Calculations with r2SCAN+rVV10 in VASP gave the ionisation energy and band gap listed here for 8 films that contain magnesium. Before these calculations, the crystal structures were relaxed with PBE.

<table>
<tr><th>crystal</th><th>crystal structure</th><th>film</th><th>ionisation energy (eV)</th><th>band gap (eV)</th></tr>
<tr><td>MgTi2O5(001)</td><td>Cmcm</td><td>15.2 Å</td><td>6.44</td><td>2.61</td></tr>
<tr><td>MgZnO2(11-20)</td><td>P3m1</td><td>9.9 Å</td><td>6.01</td><td>2.47</td></tr>
<tr><td>MgSiP2(010)</td><td>Pna2_1</td><td>12.1 Å</td><td>5.88</td><td>1.92</td></tr>
<tr><td>MgSiO3(10-11)</td><td>R-3</td><td>7.9 Å</td><td>5.83</td><td>3.70</td></tr>
<tr><td>Mg2BeCd2Te5(11-20)</td><td>R3m</td><td>6.8 Å</td><td>5.75</td><td>2.20</td></tr>
<tr><td>MgZrN2(11-20)</td><td>R-3m</td><td>9.7 Å</td><td>4.09</td><td>1.70</td></tr>
<tr><td>KMgSb(100)</td><td>P4/nmm</td><td>19.4 Å</td><td>3.83</td><td>1.43</td></tr>
<tr><td>Mg2Sn(111)</td><td>antifluorite</td><td>15.7 Å</td><td>3.45</td><td>0.43</td></tr>
</table>

- Crystals with a higher ionisation energy mostly had a larger band gap as well.
- MgZnO2(11-20) and MgSiO3(10-11) went against this. MgZnO2(11-20) had the higher ionisation energy, 6.01 eV against 5.83 eV, but its band gap, 2.47 eV, was smaller than the 3.70 eV of MgSiO3(10-11).
- The lowest ionisation energy in the table belonged to Mg2Sn(111) (3.45 eV), the highest to MgTi2O5(001) (6.44 eV).